This table gives maximum gap near the Fermi level and distance to the site's neighbours for 20 point defects in crystals that contain tellurium. None of these values are measured. They come from PBEsol calculations carried out in the unnamed code.

```
crystal       crystal structure                                                             defect  max. gap near the Fermi level (eV)  mean distance to neighbours (Å)
Fe2TeSO8F2                   C2                                         Mg-doped, cell of 28 atoms                                 0.5                             2.04
BeTe                zinc blende                                          S-doped, cell of 54 atoms                                 1.8                             2.19
MoTe2                         –                                  Se-doped, sheet, cell of 36 atoms                                 1.2                             2.52
Cd4TeSe2S                    Pm                 12.5% As, +2.25% biaxial strain in the (010) plane                                 0.2                             2.57
ZnCd3Te2S2                 Cmm2                                         Au-doped, cell of 32 atoms                                 0.4                             2.59
Cd4Te3S                    Pmm2                                         Al-doped, cell of 32 atoms                                 0.5                             2.65
MgZn2Hg2Te5               I-4m2                                         Al-doped, cell of 50 atoms                                 0.2                             2.66
In2CdTe4                    I-4                                         Ga-doped, cell of 35 atoms                                 0.7                             2.68
Al2CuAgTe4                  I-4                                         Bi-doped, cell of 32 atoms                                 0.8                             2.70
Zn5Cd5Te8S2                  Cm                                         Mg-doped, cell of 40 atoms                                 0.3                             2.76
GaCuTe2                   I-42d  Mg-doped, +2% biaxial strain in the (001) plane, cell of 32 atoms                                 0.2                             2.77
InTe                          –                                  Cd-doped, sheet, cell of 36 atoms                                 1.2                             2.79
GaInTe2                       –                                  Hg-doped, sheet, cell of 36 atoms                                 1.0                             2.80
CdTe                   wurtzite                                         Hg-doped, cell of 36 atoms                                 0.6                             2.82
In7Te10                     R32                                         Sb-doped, cell of 34 atoms                                 1.0                             2.82
In2TeSe                       –                                  Br-doped, sheet, cell of 36 atoms                                 1.2                             2.83
Bi2Sb4Te7Se2                 P1                                         Hf-doped, cell of 30 atoms                                 0.3                             2.83
As2Te3                        –                                  Se-doped, sheet, cell of 30 atoms                                 0.4                             2.86
MnCd3Te4                   Pmm2                                          I-doped, cell of 32 atoms                                 0.7                             2.99
Sb4Te2SeS3                    –                                  Pb-doped, sheet, cell of 40 atoms                                 0.6                             3.07
```

For this set of crystals, the maximum gap near the Fermi level does not follow the distance to the site's neighbours in any obvious way. Compare Hg-doped GaInTe2 and Hf-doped Bi2Sb4Te7Se2. Their distances to the site's neighbours are almost equal, 2.80 Å and 2.83 Å, while the maximum gap near the Fermi level is 1.0 eV for Hg-doped GaInTe2 and 0.3 eV for Hf-doped Bi2Sb4Te7Se2.